Films that contain nickel: surface energy and mean nearest-neighbour distance

Here we give calculated surface energy and mean nearest-neighbour distance for 10 films that contain nickel. All values come from SevenNet-l3i5 runs in SevenNet 0.13.0.

```
crystal          crystal structure   film  surface energy (J/m²)  mean nearest-neighbour distance (Å)
NiS(11-20)               NiAs type  5.1 Å                  0.284                               2.2251
MnNiTe2(11-20)                R-3m  5.7 Å                  0.622                               2.6162
YNi(010)                      Pnma  6.2 Å                  0.944                               2.6404
La2NiSi3(11-20)              P-6m2  6.0 Å                  0.957                               2.5825
HfNiSi2(100)                Pmn2_1  7.7 Å                  1.285                               2.4231
ZnNi(110)                   P4/mmm  7.7 Å                  1.443                               2.4974
NiPt(110)                   P4/mmm  7.7 Å                  1.935                               2.6152
FeNi(11-20)                   R-3m  6.3 Å                  1.949                               2.3970
CoNi3(0001)               P6_3/mmc  8.0 Å                  2.190                               2.4572
TaNi3(001)                    Pmmn  9.0 Å                  2.236                               2.4827
```

In this set, the mean nearest-neighbour distance is largest for YNi(010) (2.6404 Å) and smallest for NiS(11-20) (2.2251 Å). No clear link between surface energy and mean nearest-neighbour distance appears in these data.